The following table gives the lattice parameter a and density of 14 crystals of space group P4/nmm. The values are results of PET-OMAD-S+D3(BJ) calculations carried out in UPET. The mean atomic mass is not a calculated result. It follows directly from the chemical formula.

| crystal | mean atomic mass (u) | a (Å) | density (g/cm³) |
|---|---|---|---|
| LiHO | 7.98 | 3.467 | 1.634 |
| ZrSiTe | 82.30 | 3.708 | 6.997 |
| CaClF | 31.51 | 3.809 | 3.252 |
| CaBiS2F | 66.44 | 3.871 | 5.468 |
| Bi2S2O | 99.62 | 3.900 | 7.994 |
| LaIO | 93.94 | 4.005 | 6.431 |
| Na2BrCl | 40.33 | 4.013 | 2.943 |
| LaOF | 57.97 | 4.026 | 5.885 |
| SrClF | 47.36 | 4.043 | 4.226 |
| BaClF | 63.93 | 4.304 | 4.837 |
| BaBrF | 78.74 | 4.421 | 5.505 |
| BaIF | 94.41 | 4.564 | 5.875 |
| BaHI | 88.41 | 4.609 | 5.639 |
| NaHS | 18.69 | 5.243 | 1.831 |

NaHS shows the largest lattice parameter a in the table (5.243 Å), LiHO the smallest (3.467 Å). Between mean atomic mass and lattice parameter a the table reveals no consistent trend.